Calculated values of change in volume per atom and distance to the site's neighbours follow for 8 point defects in crystals that contain lead. Method: PBEsol. Program: VASP.

| crystal | crystal structure | defect | change in volume (%) | mean distance to neighbours (Å) |
|---|---|---|---|---|
| SiGePbC | P3m1 | 12.5% As, −2.4% biaxial strain in the (0001) plane | 0.78 | 2.4405 |
| Pb2SeS | P4/nmm | 25% As | -0.13 | 2.9964 |
| Sn2Pb3Se4S | Cm | 11.1% In | -1.04 | 2.9386 |
| Ca3PbO | Pm-3m | Cl-doped, cell of 35 atoms | 3.91 | 2.6529 |
| Ta3Pb | Pm-3n | 16.7% Nb | -0.06 | 3.0898 |
| MgPbO3 | R3c | 25% Ag | 3.69 | 2.2535 |
| PbTe | rock salt | 25% Sb | -2.38 | 3.1961 |
| MgPb2 | P-6m2 | 25% Au | -1.38 | 3.2175 |

The change in volume per atom of Cl-doped Ca3PbO is the largest in the set (3.91 %). The change in volume per atom of PbTe with 25% Sb is the smallest (-2.38 %). Sorting by distance to the site's neighbours roughly reverses the order by change in volume per atom. A larger distance to the site's neighbours mostly means a smaller change in volume per atom. The trend fails for Ta3Pb with 16.7% Nb and Sn2Pb3Se4S with 11.1% In. Of the two, Ta3Pb with 16.7% Nb has the larger distance to the site's neighbours, at 3.0898 Å against 2.9386 Å. Yet its change in volume per atom of -0.06 % is larger than the -1.04 % of Sn2Pb3Se4S with 11.1% In.